For 7 crystals that contain titanium, the volume per atom and density were calculated with PBE using VASP and are given below. Mean atomic masses follow from the composition and are not outputs of the calculations.

| crystal | structure | volume per atom (Å³) | mean atomic mass (u) | density (g/cm³) |
|---|---|---|---|---|
| ZrTiSi4 | Amm2 | 15.6 | 42 | 4.5 |
| Dy2Ti | antifluorite | 30.3 | 124 | 6.8 |
| TiAl3 | Cm | 16.3 | 32 | 3.3 |
| CaTi3 | Fm-3m | 20.5 | 46 | 3.7 |
| Ti5WN6 | P-3m1 | 9.7 | 42 | 7.2 |
| TiSe3 | ReO3 type | 30.3 | 71 | 3.9 |
| TiPt3 | ReO3 type | 26.2 | 158 | 10.0 |

Crystals with a larger volume per atom tend to have a higher mean atomic mass as well. TiAl3 departs from this trend: its volume per atom of 16.3 Å³ exceeds the 9.7 Å³ of Ti5WN6, yet its mean atomic mass of 32 u is lower than the 42 u of Ti5WN6.